## Results for crystals of space group P4/mmm: density and volume per atom

Listed in the table are the density and volume per atom of 8 crystals of space group P4/mmm, computed with LDA using the CP2K code. The column with the mean atomic mass follows from the formula alone, not from the calculations.

| crystal | mean atomic mass (u) | density (g/cm³) | volume per atom (Å³) |
|---|---|---|---|
| NiCu | 61 | 9.663 | 10.503 |
| Al8NiCuMo2 | 44 | 4.410 | 16.631 |
| Sc2PBr | 50 | 4.762 | 17.505 |
| Ge2TeS | 76 | 5.689 | 22.249 |
| Mg4SiSn | 41 | 2.948 | 22.908 |
| InSb | 118 | 7.486 | 26.241 |
| HgCdTe2 | 142 | 8.849 | 26.657 |
| Sb | 122 | 7.123 | 28.385 |

A larger volume per atom and a higher mean atomic mass tend to go together in these crystals, even if not every crystal fits the pattern. Look at Mg4SiSn and NiCu to see that the rule is not strict: Mg4SiSn has a larger volume per atom (22.908 Å³ against 10.503 Å³), but a lower mean atomic mass (41 u against 61 u). At one end of the range is Sb, whose volume per atom is largest in the table at 28.385 Å³, and at the other end is NiCu, whose volume per atom is smallest, at 10.503 Å³.

With LDA, we expect volumes a little smaller than measured and, for the same reason, densities a little too high.